# Computed band gap and electron affinity for films that contain aluminium

Below are RPBE values of band gap and electron affinity for 16 films that contain aluminium, all calculated with VASP. Crystal structures were taken from earlier PBEsol relaxations.

| crystal | crystal structure | film | band gap (eV) | electron affinity (eV) |
|---|---|---|---|---|
| AlGaBi2(11-20) | P3m1 | 6.7 Å | 0.16 | 4.207 |
| Al3Ga2Sb5(100) | C2 | 19.4 Å | 0.56 | 3.923 |
| AlGaAsN(11-20) | P3m1 | 7.1 Å | 0.62 | 4.269 |
| AlIn2P2N(11-20) | P3m1 | 5.8 Å | 0.72 | 4.283 |
| AlSb(110) | zinc blende | 8.7 Å | 0.72 | 4.061 |
| AlAs(110) | zinc blende | 18.1 Å | 0.97 | 4.294 |
| Al2AsP(11-20) | R3m | 11.8 Å | 1.12 | 4.311 |
| AlBSbAs(11-20) | R3m | 3.8 Å | 1.29 | 3.900 |
| Al2InAsP2(11-20) | P3m1 | 8.0 Å | 1.35 | 4.032 |
| AlCuO2(11-20) | P6_3/mmc | 7.1 Å | 1.58 | 2.833 |
| ScAlN2(10-10) | R-3m | 3.5 Å | 1.68 | 2.500 |
| ScAlGaN3(010) | Imm2 | 6.5 Å | 1.97 | 2.314 |
| AlN(10-10) | wurtzite | 8.1 Å | 2.60 | 2.893 |
| Al4SiO8(001) | C2/m | 22.1 Å | 2.74 | 3.654 |
| TaAlO4(010) | C2/c | 15.0 Å | 3.13 | 3.677 |
| ScAlO3(11-20) | R3c | 5.1 Å | 3.75 | 2.545 |

The electron affinity is largest for Al2AsP(11-20), at 4.311 eV, and smallest for ScAlGaN3(010), at 2.314 eV. Crystals with a larger band gap tend to have a smaller electron affinity.

Compared with Al3Ga2Sb5(100), Al2AsP(11-20) has a larger band gap (1.12 eV versus 0.56 eV) and yet a larger electron affinity (4.311 eV versus 3.923 eV). Grouping the crystals by whether they contain scandium gives a mean electron affinity of 2.453 eV for the 3 that do and 3.872 eV for the others.